Computed band gap, electron affinity and ionisation energy for films that contain tantalum

Below are band gap, electron affinity and ionisation energy for 10 films that contain tantalum. All numbers come from our own HSE06@PBE calculations in GPAW 26.7.0. We take structures that were relaxed beforehand with PBEsol, not with the method of these calculations.

```
crystal,crystal structure,film,band gap (eV),electron affinity (eV),ionisation energy (eV)
TaPO5(100),–,"10 Å, O at the surface",4.490,4.350,8.8
BaTaSbO6(11-20),P312,5.4 Å,4.407,3.272,7.7
TaNO(010),P2_1/c,5.0 Å,1.715,2.298,4.0
BaTa2O6(100),Pbam,6.1 Å,4.769,2.095,6.9
Li2TaSbO6(11-20),R-3,10.3 Å,4.072,4.357,8.4
Ta2SbN5(001),–,"10 Å, Sb at the surface",1.476,4.241,5.7
TaGaO4(110),I4_1/amd,9.1 Å,5.077,3.739,8.8
YTaO4(010),P2/c,5.4 Å,6.642,2.257,8.9
TaBiO4(110),I4_1/amd,7.9 Å,4.356,3.883,8.2
Ta3In3Te4O8(001),–,"8 Å, Te at the surface",0.707,4.287,5.0
```

The band gap and the ionisation energy tend to rise together here: a larger band gap usually comes with a higher ionisation energy. Compare BaTa2O6(100) with Li2TaSbO6(11-20): the band gap of BaTa2O6(100) is larger (4.769 eV against 4.072 eV), and still its ionisation energy is lower, at 6.9 eV against 8.4 eV.